### Calculated defect formation energy and density of states near the Fermi level of point defects in crystals that contain tantalum

Listed below are 9 point defects in crystals that contain tantalum together with their defect formation energy and density of states near the Fermi level. Each value is the result of an r2SCAN calculation performed in VASP 6.6.1.

<table>
<tr><th>crystal</th><th>crystal structure</th><th>defect</th><th>defect formation energy (eV)</th><th>DOS within 0.4 eV of the Fermi level (states/eV per atom)</th></tr>
<tr><td>Zr2TaC3</td><td>P-3m1</td><td>C vacancy (next to 3 Ta and 3 Zr), cell of 23 atoms</td><td>1.425</td><td>0.24</td></tr>
<tr><td>Ba3TiTa2O9</td><td>P-3m1</td><td>Ti-on-Ta antisite, cell of 45 atoms</td><td>-1.614</td><td>0.25</td></tr>
<tr><td>TaNb3N4</td><td>Imm2</td><td>Nb vacancy (site 1 of 2), cell of 31 atoms</td><td>2.389</td><td>0.25</td></tr>
<tr><td>TiTa2NbAl12</td><td>Pmmm</td><td>Ta-on-Al antisite (site 2 of 6), cell of 32 atoms</td><td>1.016</td><td>0.27</td></tr>
<tr><td>ScTaC2</td><td>Pmmn</td><td>Ta vacancy, cell of 31 atoms</td><td>9.565</td><td>0.29</td></tr>
<tr><td>TaWMoP3</td><td>P3m1</td><td>W-on-Ta antisite, cell of 24 atoms</td><td>1.058</td><td>0.40</td></tr>
<tr><td>Ta8C5</td><td>R-3m</td><td>Ta vacancy (4-fold site), cell of 25 atoms</td><td>4.119</td><td>0.41</td></tr>
<tr><td>Zr5TaGe4</td><td>P4/m</td><td>Ge interstitial, cell of 31 atoms</td><td>0.345</td><td>0.49</td></tr>
<tr><td>TiTaAl2</td><td>C2/m</td><td>Ti vacancy (next to 8 Al, 2 Ta and 2 Ti), cell of 35 atoms</td><td>2.364</td><td>0.58</td></tr>
</table>

Sorting the crystals by density of states near the Fermi level does not bring out any consistent trend in the defect formation energy. The defect formation energy ranges from -1.614 eV for the Ti-on-Ta antisite in Ba3TiTa2O9 to 9.565 eV for the Ta vacancy in ScTaC2. Defect energies are stated for neutral defects, with atoms exchanged with the pure elements.